**Crystals of four elements: Debye temperature and Poisson's ratio**

We take 9 crystals of four elements and compare their Debye temperature and Poisson's ratio, calculated with HSEsol using the unnamed code.

| crystal | elastic Debye temperature (K) | Poisson's ratio |
|---|---|---|
| HfZn3Al2Ga (C2/m) | 372.94 | 0.234 |
| HfZn3AlGa2 (C2/m) | 354.37 | 0.239 |
| Sr2ScRuO6 (Fm-3m) | 617.75 | 0.259 |
| Ga2Cu2Se3S (C2) | 306.72 | 0.304 |
| GaCuSeS (Cc) | 326.62 | 0.305 |
| ZnGaCuS3 (Cm) | 366.03 | 0.309 |
| LiAl2AgTe4 (I-4) | 199.96 | 0.320 |
| LiAl2AgS4 (I-4) | 341.26 | 0.327 |
| LiAl2AgSe4 (I-4) | 249.57 | 0.328 |

LiAl2AgSe4 has the highest Poisson's ratio in the table, 0.328, while HfZn3Al2Ga has the lowest, 0.234. On the whole, the crystals with a higher Poisson's ratio are the ones with a lower Debye temperature. Compare ZnGaCuS3 and Ga2Cu2Se3S. The Poisson's ratio of ZnGaCuS3 is higher (0.309 against 0.304), but its Debye temperature is higher (366.03 K against 306.72 K). For the 3 crystals that contain lithium, the mean Poisson's ratio comes to 0.325. The others average 0.275.